Calculated effective electron mass and band gap for 8 crystals that contain hafnium (r2SCAN, VASP 6.6.1). Structures were relaxed beforehand with PBEsol. Mean atomic masses were taken from the formulae and are not outputs of the runs.

| crystal | structure | mean atomic mass (u) | electron mass (mₑ) | band gap (eV) |
|---|---|---|---|---|
| ZrHfO4 | I4_1/a | 55.6 | 0.9 | 4.85 |
| ZrHfGe2O8 | P2 | 45.2 | 1.5 | 4.17 |
| Zr4HfO10 | I4/m | 46.9 | 0.9 | 3.97 |
| Sr3ZrHfO7 | I4mm | 53.7 | 0.5 | 3.88 |
| HfTi2SnO8 | P2 | 43.4 | 1.4 | 3.56 |
| BaZrHfSnO6 | Fmm2 | 62.2 | 0.8 | 3.44 |
| HfSi2GeO8 | Cmm2 | 36.3 | 0.5 | 3.38 |
| HfSnPb2O6 | P4mm | 80.8 | 0.3 | 2.89 |

The largest band gap in the table is that of ZrHfO4 (4.85 eV), the smallest that of HfSnPb2O6 (2.89 eV). The band gap broadly follows the effective electron mass: a larger effective electron mass usually comes with a larger band gap.

Against the trend, HfTi2SnO8 has a band gap of 3.56 eV, smaller than the 4.85 eV of ZrHfO4, even though its effective electron mass of 1.4 mₑ is larger than the 0.9 mₑ of ZrHfO4. The 5 crystals that contain zirconium have a mean band gap of 4.06 eV, the others one of 3.28 eV.